The table below lists the density, minimum direct gap and mean nearest-neighbour distance of 9 crystals that contain molybdenum, calculated with LDA in SIESTA 5.4.2. The mean atomic mass in the table is not a result of the calculations but follows directly from the formula. Not all of these crystals are necessarily accessible in practice. Such calculations cannot show this, and some of the structures are hypothetical.

```
crystal	structure	density (g/cm³)	minimum direct gap (eV)	mean atomic mass (u)	mean nearest-neighbour distance (Å)
Mo2Te3Se	P-6m2	7.88	0.675	108.95	2.6530
Mo2TeSe3	P3m1	7.41	1.081	92.74	2.5639
WMoSe2S2	P3m1	7.62	1.528	83.64	2.4404
W3MoS8	P-6m2	7.42	1.598	75.33	2.3920
WMo3Se2S6	Cm	6.44	1.397	68.50	2.4113
MoS2	R3m	5.25	1.838	53.36	2.3901
Ba2CaMoO6	I4/m	5.98	2.195	50.67	2.1115
MoO2	R3m	6.60	1.351	42.65	2.0147
MoO3	P2_1/m	5.05	2.212	35.99	1.7699
```

Where a crystal has a higher mean atomic mass than another, its mean nearest-neighbour distance is in most cases larger as well. Exceptions exist, such as W3MoS8 compared with WMo3Se2S6. The mean atomic mass of W3MoS8 (75.33 u) is higher than that of WMo3Se2S6 (68.50 u), but its mean nearest-neighbour distance (2.3920 Å) is smaller than 2.4113 Å. Of all entries, Mo2Te3Se has the largest mean nearest-neighbour distance, at 2.6530 Å, while MoO3 has the smallest mean nearest-neighbour distance, at 1.7699 Å.